Table of maximum atomic spin moments for crystals that contain platinum

The following entries cover 11 crystals that contain platinum. Their maximum atomic spin moments are calculated values, obtained with PBE in GPAW. The mean atomic mass requires no calculation beyond the formula itself.

| crystal | structure | mean atomic mass (u) | max. spin moment of an atom (μB) |
|---|---|---|---|
| MnInPt | P6_3/mmc | 121.6 | 3.683 |
| Fe6Co6NiPt | P4mm | 67.3 | 2.795 |
| Al2CoPtRu2 | P4mm | 85.0 | 1.385 |
| FePd2Pt3 | Pmmm | 142.3 | 3.064 |
| CoNi2Pt | P2/m | 92.8 | 1.813 |
| Mn6NiPt5 | Pmmm | 113.6 | 3.743 |
| FeNi9Pt2 | P4/mmm | 81.2 | 2.884 |
| Mn6CuPt5 | Pmmm | 114.0 | 3.729 |
| MnGaFePt | F-43m | 93.9 | 2.954 |
| Fe5Pt2Os | Cmmm | 107.5 | 2.663 |
| CoCu6Pt | P-6m2 | 79.4 | 1.561 |

At one end of the range stands Mn6NiPt5, with a maximum atomic spin moment of 3.743 μB. At the other stands Al2CoPtRu2, with 1.385 μB. A higher mean atomic mass generally goes with a larger maximum atomic spin moment in this table, with some exceptions. The tendency does not hold for Al2CoPtRu2 and Fe6Co6NiPt. With a mean atomic mass of 85.0 u, Al2CoPtRu2 exceeds Fe6Co6NiPt (67.3 u), while its maximum atomic spin moment of 1.385 μB is smaller than the 2.795 μB of Fe6Co6NiPt.